The table lists the transverse speed of sound, formation energy, Poisson's ratio and shear modulus of 16 crystals of three elements, calculated with PET-OMAD-S in UPET 0.3.1.

| crystal | structure | transverse speed of sound (km/s) | formation energy (eV/atom) | Poisson's ratio | shear modulus (GPa) |
|---|---|---|---|---|---|
| RbAg3Br4 | Pm-3m | 1.30 | −0.59 | 0.3727 | 10 |
| GaInSb2 | Ima2 | 2.01 | −0.08 | 0.2761 | 23 |
| Mg5Ge3H | I4/mcm | 2.83 | −0.22 | 0.2833 | 29 |
| InPd2Bi | Pmn2_1 | 1.58 | −0.41 | 0.3756 | 29 |
| HfTaC | R3m | 1.66 | −0.64 | 0.3943 | 38 |
| MgSn2Br6 | P-31m | 1.57 | −1.07 | 0.3464 | 11 |
| Mg3Te2Se | P3m1 | 1.74 | −0.94 | 0.3637 | 11 |
| RhSb2Se8 | P-1 | 1.78 | −0.15 | 0.3094 | 20 |
| Al2CuAg | Cm | 2.41 | −0.10 | 0.3408 | 37 |
| YSc3Sb4 | R-3m | 2.51 | −1.04 | 0.2683 | 36 |
| TiTa2Al9 | C2/m | 3.85 | −0.35 | 0.2019 | 86 |
| Sr5Ge3H | I4/mcm | 2.18 | −0.59 | 0.2367 | 21 |
| La2CdPb | Amm2 | 1.54 | −0.44 | 0.3211 | 18 |
| Si3GeSn3 | Cm | 2.39 | 0.10 | 0.3022 | 27 |
| Pb7SeS6 | C2/m | 1.78 | −0.55 | 0.2958 | 25 |
| TiTaNb2 | Pmmm | 1.41 | 0.03 | 0.4325 | 20 |

A higher transverse speed of sound generally goes with a lower Poisson's ratio in this set. Al2CuAg and Pb7SeS6 run counter to this trend. The transverse speed of sound is 2.41 km/s for Al2CuAg and 1.78 km/s for Pb7SeS6, whereas the Poisson's ratio is 0.3408 and 0.2958, so that the Poisson's ratio of Al2CuAg is higher despite its higher transverse speed of sound. Mg5Ge3H and Sr5Ge3H do not follow the tendency either. The transverse speed of sound of Mg5Ge3H (2.83 km/s) is higher than that of Sr5Ge3H (2.18 km/s), and the Poisson's ratio of Mg5Ge3H (0.2833) is nevertheless higher than that of Sr5Ge3H (0.2367).